In the unnamed code, with r2SCAN, the minimum direct gap, effective electron mass and refractive index were calculated for 6 crystals of space group R3m, and the table reports the results. Before these calculations, all structures were relaxed with PBEsol. Mean atomic masses in the table follow directly from the formulas and are not results of the calculations.

| crystal | minimum direct gap (eV) | electron mass (mₑ) | mean atomic mass (u) | long-wavelength refractive index |
|---|---|---|---|---|
| ZrHf2N4 | 1.3 | 0.288 | 72 | 2.889 |
| ZrSi2N4 | 2.6 | 0.854 | 29 | 2.661 |
| Pb2ClF3 | 4.5 | 0.849 | 84 | 1.850 |
| Sr2ClF3 | 6.6 | 0.525 | 45 | 1.523 |
| Ba2ClF3 | 6.7 | 0.521 | 61 | 1.546 |
| Ca2ClF3 | 6.7 | 0.620 | 29 | 1.548 |

Down one group of the periodic table, the series Ca2ClF3 6.7 eV, Sr2ClF3 6.6 eV, Ba2ClF3 6.7 eV shows a minimum direct gap that goes up at some steps and down at others. Crystals with a larger minimum direct gap mostly have a lower refractive index. An exception is Ca2ClF3 against Sr2ClF3: Ca2ClF3 has the larger minimum direct gap of the two (6.7 eV against 6.6 eV), yet its refractive index of 1.548 is higher than that of Sr2ClF3 (1.523).